### Crystals of three elements compared by density and volume per atom

The table lists density and volume per atom for 9 crystals of three elements, calculated with PBEsol in Quantum ESPRESSO.

```
crystal           density (g/cm³)  volume per atom (Å³)
TaNbO5 (Pmmm)                 6.1                  13.7
LiOsO3 (R-3c)                 8.3                   9.8
In2AsP (P-4m2)                5.2                  26.8
Sc2BC2 (I4/mmm)               3.6                  11.5
Ir3RuO8 (Immm)               10.6                  10.5
LiHgC12 (P6/mmm)              3.5                  12.1
Cd3PbTe4 (P-43m)              5.9                  37.3
K3LiI4 (Pm-3m)                3.3                  39.3
Zr2HfO6 (P-3m1)               7.9                  10.7
```

Crystals with a higher density mostly have a smaller volume per atom. The tendency does not hold for Cd3PbTe4 and LiHgC12. The density of Cd3PbTe4 is higher, at 5.9 g/cm³ against 3.5 g/cm³, but its volume per atom is larger: 37.3 Å³ against 12.1 Å³. The higher density of Cd3PbTe4 comes from its heavier atoms: the mean atomic mass is 131.85 u for Cd3PbTe4 and 25.12 u for LiHgC12. This outweighs the larger volume per atom of Cd3PbTe4. No crystal here exceeds the volume per atom of K3LiI4, which is 39.3 Å³, and none falls below that of LiOsO3, which is 9.8 Å³.